Calculated values of volume per atom and density follow for 10 crystals of four elements. Method: PBE. Program: VASP. The mean atomic mass is not a calculated result. It follows from the formula.

```
crystal             mean atomic mass (u)  volume per atom (Å³)  density (g/cm³)
ScAl2GaO6 (P-3m1)                     26                10.259            4.283
Si3GeSn2N8 (C2)                       36                11.769            5.103
ScGa2InN4 (Pm)                        44                13.460            5.478
RuW2MoC4 (Pmm2)                       77                10.333           12.309
TaCu3Se3S (R3m)                       80                23.024            5.775
VCo3NiMo (C2)                         64                11.784            8.980
GaTlBiI (P6_3mc)                     152                39.592            6.396
Ca2NbFeO6 (P4/mmm)                    32                12.114            4.454
Ba3Cd3SiGe2 (R32)                    103                31.134            5.467
CaAg2IN (P4/mmm)                      79                20.796            6.336
```

In most cases, a higher mean atomic mass goes with a larger volume per atom. RuW2MoC4 and Ca2NbFeO6 go against this. RuW2MoC4 has the higher mean atomic mass (77 u against 32 u), yet its volume per atom is smaller: 10.333 Å³ against 12.114 Å³. The volume per atom ranges from 10.259 Å³ for ScAl2GaO6 to 39.592 Å³ for GaTlBiI.

The calculations say nothing about whether all these crystals can be made. Some exist only on paper.